Calculated values of band gap and electron affinity follow for 9 films that contain antimony. Method: PBE+D3(BJ). Program: CP2K. The crystal structures were relaxed beforehand with PBEsol.

| crystal | crystal structure | film | band gap (eV) | electron affinity (eV) |
|---|---|---|---|---|
| KSbO2(001) | C2/c | 4.6 Å | 2.26 | 2.207 |
| In2SbAs(11-20) | R3m | 4.5 Å | 1.30 | 3.548 |
| In5Sb2As3(11-20) | R3m | 4.4 Å | 1.34 | 3.625 |
| Al2GaSb2As(100) | Imm2 | 4.2 Å | 1.49 | 3.725 |
| NaSbTeSe(11-20) | R3m | 10.6 Å | 0.80 | 3.791 |
| CaCd2Sb2(10-11) | P-3m1 | 14.2 Å | 0.43 | 3.871 |
| Al2Ga2SbAs3(11-20) | R3m | 10.2 Å | 0.52 | 4.369 |
| In2SbP(11-20) | R3m | 6.6 Å | 0.29 | 4.528 |
| Al2In3Sb4As(11-20) | R3m | 6.7 Å | 0.20 | 4.555 |

The band gap ranges from 0.20 eV for Al2In3Sb4As(11-20) to 2.26 eV for KSbO2(001). Crystals with a larger band gap mostly have a smaller electron affinity. Al2GaSb2As(100) and In2SbAs(11-20) go against this. Al2GaSb2As(100) has the larger band gap (1.49 eV against 1.30 eV), yet its electron affinity is larger: 3.725 eV against 3.548 eV.